**Calculated c-axis phonon-limited resistivity at 300 K and transverse speed of sound of crystals of space group P4mm**

This table collects the calculated c-axis phonon-limited resistivity at 300 K and transverse speed of sound of 15 crystals of space group P4mm. The unnamed code serves for all calculations, which use PBEsol.

| crystal | c-axis phonon-limited resistivity at 300 K (μΩ cm) | transverse speed of sound (km/s) |
|---|---|---|
| Zr2Nb2CN | 143 | 3.389 |
| Ti2AlCu | 68 | 3.475 |
| TiMoGe2 | 48 | 3.403 |
| NbWSi3Ge | 47 | 4.353 |
| TiCoAg2 | 43 | 2.059 |
| HfAlCoRh | 41 | 2.428 |
| VWSi3Ge | 41 | 4.484 |
| Nb2W2CN | 34 | 3.705 |
| Al3NiCuRu | 15 | 3.564 |
| TaAlCuAg | 15 | 2.583 |
| Mo2Si3Ge | 13 | 5.005 |
| Ni2Pt2SiGe | 13 | 2.167 |
| CuAgIrRu | 13 | 2.759 |
| Pt2SiGe | 12 | 2.263 |
| TaW2Mo | 4 | 2.769 |

No systematic connection between c-axis phonon-limited resistivity at 300 K and transverse speed of sound appears in these data. Whether all of these crystals can be prepared remains open from such calculations, since some exist only on paper.